Computed mean nearest-neighbour distance and density of crystals that contain zirconium

The following table covers 13 crystals that contain zirconium. It shows their calculated mean nearest-neighbour distance and density, obtained with PBE+rVV10L in VASP. Keep in mind that the mean atomic mass is fixed by the formula. It is not an outcome of the calculations.

<table>
<tr><th>crystal</th><th>mean atomic mass (u)</th><th>mean nearest-neighbour distance (Å)</th><th>density (g/cm³)</th></tr>
<tr><td>Zr3Ge4Sn (P-43m)</td><td>85</td><td>2.670</td><td>4.8</td></tr>
<tr><td>Sr2ZrTiO6 (P4mm)</td><td>41</td><td>2.121</td><td>5.1</td></tr>
<tr><td>Zr2SiGe (Pmn2_1)</td><td>71</td><td>2.657</td><td>6.4</td></tr>
<tr><td>ZrVMnOs (F-43m)</td><td>97</td><td>2.678</td><td>10.9</td></tr>
<tr><td>Zr2SiPb (Pmn2_1)</td><td>104</td><td>2.758</td><td>8.1</td></tr>
<tr><td>BaSrZr2Se6 (P-6m2)</td><td>88</td><td>2.861</td><td>5.3</td></tr>
<tr><td>ZrV (CsCl type)</td><td>71</td><td>2.902</td><td>6.3</td></tr>
<tr><td>Ba2ZrTaO6 (P4/mmm)</td><td>64</td><td>2.234</td><td>7.4</td></tr>
<tr><td>ZrC (rock salt)</td><td>52</td><td>2.350</td><td>6.6</td></tr>
<tr><td>BaSrZr2Te6 (P-6m2)</td><td>117</td><td>3.090</td><td>5.8</td></tr>
<tr><td>ZrHf (Cmmm)</td><td>135</td><td>3.087</td><td>10.0</td></tr>
<tr><td>ZrW2 (cubic Laves)</td><td>153</td><td>2.856</td><td>13.7</td></tr>
<tr><td>ZrO2 (P2_1/c)</td><td>41</td><td>2.093</td><td>5.7</td></tr>
</table>

Sorting the rows by mean atomic mass reveals a pattern. Crystals whose mean atomic mass is higher tend to have a mean nearest-neighbour distance that is larger, though not in every case. ZrVMnOs and ZrV go against this tendency. ZrVMnOs has the higher mean atomic mass of the two (97 u and 71 u), but its mean nearest-neighbour distance of 2.678 Å is smaller than that of ZrV, which is 2.902 Å.